### Results for single layers: ionisation energy and band gap

Listed below are the calculated ionisation energy and band gap of 12 single layers. All values come from HSE06 calculations carried out in the unnamed code. The crystal structures had been relaxed with PBE before these calculations.

| crystal | ionisation energy (eV) | band gap (eV) |
|---|---|---|
| ZnPb2O3 | 4.999 | 3.251 |
| ZnGe2O3 | 5.419 | 3.050 |
| SnBi2Te4 | 5.452 | 1.115 |
| Hf4PtTeSeS8 | 5.482 | 0.725 |
| ZnSn2O3 | 5.493 | 2.973 |
| Sc2SnTe4 | 5.536 | 1.110 |
| Zr2TiSe6 | 5.919 | 0.859 |
| GaAlN2 | 6.022 | 3.782 |
| AlN | 6.054 | 4.003 |
| GeSeS | 6.309 | 0.639 |
| SnSeS | 6.747 | 1.550 |
| MgZnCl4 | 8.965 | 6.043 |

No clear connection between the band gap and the ionisation energy can be seen among these crystals. Averaged over the 4 crystals that contain selenium, the band gap is 0.943 eV. For the remaining crystals the mean is 3.166 eV. Of all crystals listed, MgZnCl4 has the largest band gap (6.043 eV), while GeSeS has the smallest (0.639 eV).